We calculated the Fermi velocity, degree of spin polarisation near the Fermi level, lattice parameter b and lattice parameter a of 6 crystals of space group Pmmm that contain ruthenium. The calculations used PBEsol and were run in Quantum ESPRESSO.

\begin{tabular}{lrrrr}
\hline
crystal & mean Fermi velocity (×10⁵ m/s) & degree of spin polarisation (\%) & b (Å) & a (Å) \\
\hline
TaCoAgRu & 2.722 & 67.2 & 3.8988 & 3.56 \\
TaAlCoRu & 3.178 & 35.6 & 4.1913 & 3.06 \\
MnNiPtRu & 3.073 & 33.3 & 3.7344 & 3.56 \\
NiPtRhRu & 2.906 & 8.0 & 3.7352 & 3.73 \\
CoNiPtRu & 2.745 & 6.9 & 3.6963 & 3.54 \\
TaCoNiRu & 2.913 & 0.3 & 3.7143 & 3.66 \\
\hline
\end{tabular}

Of all crystals in the table, TaCoAgRu has the highest degree of spin polarisation near the Fermi level and TaCoNiRu the lowest. As a tendency, the degree of spin polarisation near the Fermi level is higher in crystals whose lattice parameter b is larger. TaAlCoRu and TaCoAgRu break the tendency. With 4.1913 Å, TaAlCoRu has a larger lattice parameter b than TaCoAgRu, which has 3.8988 Å. Yet the degree of spin polarisation near the Fermi level of TaAlCoRu, 35.6 %, is lower than that of TaCoAgRu, 67.2 %.

Calculations of this kind do not tell us whether each crystal can be made. Some of them exist only on paper.